Results for films that contain lithium: ionisation energy and mean nearest-neighbour distance

Quantum ESPRESSO 7.5 was used with PBEsol to calculate the ionisation energy and mean nearest-neighbour distance of 15 films that contain lithium. The table gives the results.

\begin{tabular}{lrrrr}
\hline
crystal & crystal structure & film & ionisation energy (eV) & mean nearest-neighbour distance (Å) \\
\hline
Li4NCl(11-20) & R-3m & 3.6 Å & 2.79 & 1.9533 \\
BaLiTeF(100) & P4/nmm & 8.9 Å & 3.92 & 2.6066 \\
LiMnPO4(100) & I-4 & 4.8 Å & 4.57 & 1.6630 \\
Li2FeCoO4(010) & C2/m & 5.6 Å & 4.66 & 1.9007 \\
Li2CN2(100) & I4/mmm & 7.3 Å & 4.97 & 1.5394 \\
LiScTe2(11-20) & R3m & 6.9 Å & 5.24 & 2.6772 \\
NaLiAl2O4(010) & C2/m & 7.1 Å & 5.31 & 1.9059 \\
Li2SiO3(110) & Cmc2\_1 & 4.7 Å & 5.66 & 1.6893 \\
LiAlO2(11-20) & R-3m & 9.8 Å & 5.81 & 1.8905 \\
LiZnPS4(100) & I-4 & 8.6 Å & 6.25 & 2.1193 \\
LiNbO3(001) & C2/c & 9.8 Å & 6.28 & 1.8608 \\
LiBO2(010) & P2\_1/c & 8.7 Å & 6.41 & 1.4864 \\
LiCl(110) & rock salt & 12.6 Å & 6.66 & 2.4427 \\
NaLiV2O6(001) & C2/c & 5.4 Å & 7.13 & 1.7834 \\
Li2NbBiO6(11-20) & R-3 & 10.4 Å & 7.18 & 1.9450 \\
\hline
\end{tabular}

Li2NbBiO6(11-20) has the highest ionisation energy in the table, at 7.18 eV. Li4NCl(11-20) has the lowest, at 2.79 eV. The table shows no clear relation between the mean nearest-neighbour distance and the ionisation energy. Compare Li4NCl(11-20) and Li2NbBiO6(11-20). Their mean nearest-neighbour distance is close, at 1.9533 Å and 1.9450 Å. Their ionisation energy is far apart, at 2.79 eV and 7.18 eV.